## Calculated maximum shift of a host atom and defect formation energy of point defects in crystals that contain arsenic

The following table holds calculated values of the maximum shift of a host atom and defect formation energy for 13 point defects in crystals that contain arsenic. The calculations were done with PET-OMAD-S in UPET 0.3.1.

| crystal | crystal structure | defect | max. shift of a host atom (Å) | defect formation energy (eV) |
|---|---|---|---|---|
| AlGaIn4As6 | Cm | Al interstitial, cell of 25 atoms | 2.848 | 1.454 |
| Al6AsP5 | P-4m2 | As-on-P antisite (site 3 of 3), cell of 48 atoms | 0.059 | 0.301 |
| Al3In3Sb5As | Pm | Al vacancy (next to 4 Sb), cell of 23 atoms | 0.818 | 2.087 |
| AlGa2Sb2As | Imm2 | Sb-on-Al antisite, cell of 30 atoms | 0.243 | 1.543 |
| Ga4As3N | P-43m | As-on-Ga antisite, cell of 32 atoms | 0.502 | 1.234 |
| In3AsP2 | P3m1 | In vacancy (site 6 of 6), cell of 35 atoms | 0.502 | 3.867 |
| CdAs2 | I4_122 | H interstitial, cell of 25 atoms | 0.659 | 0.750 |
| YAs | rock salt | Y interstitial, cell of 33 atoms | 0.429 | 4.077 |
| Al6GaAs6P | Imm2 | Al vacancy (site 3 of 6), cell of 27 atoms | 0.224 | 3.689 |
| AlAs | rock salt | As-on-Al antisite, cell of 54 atoms | 0.041 | 1.331 |
| AlIn3As4 | R3m | As-on-In antisite (site 3 of 3), cell of 32 atoms | 0.051 | 1.524 |
| BeSnAsP | Cc | As vacancy, cell of 31 atoms | 0.404 | 1.838 |
| GaInAs2 | P-4m2 | Ga vacancy, cell of 31 atoms | 0.352 | 2.897 |

No clear tendency is found when the defect formation energy is compared with the maximum shift of a host atom in this set. The defect formation energy ranges from 0.301 eV for the As-on-P antisite in Al6AsP5 to 4.077 eV for the Y interstitial in YAs. The defect energies are for neutral defects, with atoms exchanged with the pure elements.